## Calculated ionisation energy and minimum direct gap for films with (11-20) faces

The 14 films with (11-20) faces in the following table were each treated with PBE in GPAW 26.7.0, and the table shows the calculated ionisation energy and minimum direct gap. The geometries come from an earlier relaxation with PBEsol.

| crystal | crystal structure | film | ionisation energy (eV) | minimum direct gap (eV) |
|---|---|---|---|---|
| TiSiGeC(11-20) | P3m1 | 7.3 Å | 4.44 | 0.409 |
| AlIn2Sb3(11-20) | P3m1 | 6.8 Å | 4.56 | 0.474 |
| GaInSbAs(11-20) | R3m | 6.5 Å | 4.64 | 0.543 |
| MgCdSe2(11-20) | R-3m | 7.9 Å | 5.08 | 0.545 |
| Mg3P2(11-20) | P-3m1 | 10.3 Å | 4.37 | 0.867 |
| InBP2(11-20) | P3m1 | 7.2 Å | 4.82 | 0.933 |
| Al2PN(11-20) | P3m1 | 8.6 Å | 5.02 | 1.123 |
| Pb2SeS(11-20) | P3m1 | 10.1 Å | 4.23 | 1.528 |
| Si(11-20) | P6_3/mmc | 9.6 Å, H-capped | 4.77 | 1.646 |
| Ga2AsP(11-20) | P3m1 | 3.9 Å | 5.65 | 1.905 |
| GaP(11-20) | wurtzite | 9.6 Å | 5.42 | 1.934 |
| CdZnS2(11-20) | R3m | 5.9 Å | 5.95 | 2.135 |
| AlGaO3(11-20) | R3c | 9.8 Å | 7.10 | 2.232 |
| BN(11-20) | wurtzite | 6.4 Å | 6.47 | 4.029 |

Crystals with a larger minimum direct gap tend to have a higher ionisation energy as well, although the trend is not perfect. Pb2SeS(11-20) and GaInSbAs(11-20) go against this tendency. The minimum direct gap is larger for Pb2SeS(11-20) (1.528 eV) than for GaInSbAs(11-20) (0.543 eV), whereas the ionisation energy of Pb2SeS(11-20), 4.23 eV, is lower than that of GaInSbAs(11-20), 4.64 eV. Si(11-20) and MgCdSe2(11-20) also go against the trend. The minimum direct gap of Si(11-20) is larger than that of MgCdSe2(11-20) (1.646 eV and 0.545 eV respectively), but the ionisation energy of Si(11-20), at 4.77 eV, is lower than the 5.08 eV found for MgCdSe2(11-20). The 3 crystals that contain indium have a mean minimum direct gap of 0.650 eV, compared with 1.668 eV for the others. Of the crystals in the table, BN(11-20) has the largest minimum direct gap (4.029 eV) and TiSiGeC(11-20) the smallest minimum direct gap (0.409 eV).